**Data for crystals that contain niobium: formation energy and minimum optical phonon frequency**

This table contains calculated formation energy and minimum optical phonon frequency for 7 crystals that contain niobium. Method: PBE. Code: Quantum ESPRESSO.

```
crystal                    formation energy (eV/atom)  min. optical phonon at Γ (cm⁻¹)
SrNbO3 (cubic perovskite)                      -2.836                             84.9
Nb2CO (P-6m2)                                  -1.171                            187.1
TaNbP2 (Imm2)                                  -0.992                            157.0
NbAs (WC type)                                 -0.675                            250.5
NbRh3 (Cu3Au type)                             -0.535                            142.5
Nb3Sb (Pm-3n)                                  -0.288                            104.4
NbWMo2 (Heusler)                               -0.107                            181.7
```

Extremes of formation energy: maximum -0.107 eV/atom (NbWMo2), minimum -2.836 eV/atom (SrNbO3). The data show no systematic dependence of minimum optical phonon frequency on formation energy.